Results for crystals of space group Imma that contain oxygen: net spin moment per atom, density and lattice parameter a

For 7 crystals of space group Imma that contain oxygen, the net spin moment per atom, density and lattice parameter a were computed with Quantum ESPRESSO 7.5 using PBEsol. The values are collected in the table below. Only the mean atomic mass is independent of the calculations. It is obtained from the formula of each crystal.

| crystal | mean atomic mass (u) | net moment per atom (μB) | density (g/cm³) | a (Å) |
|---|---|---|---|---|
| InCuSnO4 | 51.6 | 0.0 | 6.765 | 6.01 |
| LiVCuO4 | 26.5 | 0.1 | 4.372 | 5.64 |
| Al2CuO4 | 25.9 | 0.1 | 4.557 | 5.55 |
| MnFeNiO4 | 33.4 | 0.1 | 5.622 | 5.82 |
| LiMnRhO4 | 32.7 | 0.4 | 5.351 | 5.72 |
| SrRuO3 | 47.3 | 0.4 | 6.593 | 5.49 |
| MnCdGeO4 | 43.4 | 0.0 | 6.048 | 6.02 |

The table shows a general tendency for the density to rise with the mean atomic mass, even if individual crystals depart from it. The tendency is not without exceptions. Thus LiVCuO4 has a higher mean atomic mass than Al2CuO4 (26.5 u against 25.9 u), yet its density is lower: 4.372 g/cm³ compared with 4.557 g/cm³. LiVCuO4 is the less dense of the two, even though its atoms are heavier than those of Al2CuO4. The cause lies in the space they occupy: the volume per atom is 10.060 Å³ for LiVCuO4, against 9.449 Å³ for Al2CuO4. Since density is mean atomic mass over volume per atom, the extra room more than offsets the extra mass.